**Volumes per atom for a set of crystals of space group Im-3**

For 13 crystals of space group Im-3, we calculated the volumes per atom with PBE+U in VASP, and the results are collected in the table below. Mean atomic masses were taken from the formulas and are not results of the calculations.

\begin{tabular}{lrr}
\hline
crystal & volume per atom (Å³) & mean atomic mass (u) \\
\hline
LiMn4Co3O12 & 9.9 & 29.77 \\
CaCr4Cu3O12 & 10.0 & 31.53 \\
Cr4Co3AgO12 & 10.1 & 34.23 \\
SrCr4Cu3O12 & 10.2 & 33.91 \\
Mn4Co3HgO12 & 10.3 & 39.46 \\
CaCr4Fe3O12 & 10.4 & 30.38 \\
CaFe3Ru4O12 & 10.9 & 40.19 \\
BaMn4Fe3O12 & 10.9 & 35.83 \\
BaV4Ag3O12 & 11.3 & 42.83 \\
MgCo3Sn4O12 & 11.8 & 43.40 \\
CaCo3Sn4O12 & 11.9 & 44.19 \\
SrCo3Sn4O12 & 12.1 & 46.56 \\
Eu12Co6Sn & 30.1 & 120.83 \\
\hline
\end{tabular}

With few exceptions, the mean atomic mass is higher where the volume per atom is larger. One departure from this trend involves CaCr4Fe3O12 and Cr4Co3AgO12: although the volume per atom of CaCr4Fe3O12 is larger (10.4 Å³ versus 10.1 Å³), its mean atomic mass, 30.38 u, is lower than that of Cr4Co3AgO12, 34.23 u. For MgCo3Sn4O12 11.8 Å³, CaCo3Sn4O12 11.9 Å³, SrCo3Sn4O12 12.1 Å³, each step down the group raises the volume per atom. Of all entries, Eu12Co6Sn has the largest volume per atom (30.1 Å³) and LiMn4Co3O12 the smallest (9.9 Å³).